Computed minimum direct gaps for crystals of four elements

Calculated values of minimum direct gaps for 7 crystals of four elements are collected in the table. The calculations used PBE in SIESTA 5.4.2. All structures come from an earlier relaxation with PBEsol, a different method. The mean atomic mass is not a result of the calculations but follows directly from the formula.

| crystal | structure | mean atomic mass (u) | minimum direct gap (eV) |
|---|---|---|---|
| Ti4SN4O | Cm | 29.56 | 2.1 |
| LuScSi2O7 | C2 | 35.28 | 4.9 |
| ScGa2InO6 | R3 | 39.52 | 3.0 |
| SrHfGa2O6 | Imm2 | 50.16 | 3.1 |
| LiLaW2O8 | I-4 | 53.46 | 4.0 |
| Ba2LaTaO6 | R-3 | 69.05 | 3.8 |
| HfTi2Pb3O9 | Cmmm | 69.32 | 2.1 |

Across the table, the minimum direct gap and the mean atomic mass vary without a clear connection.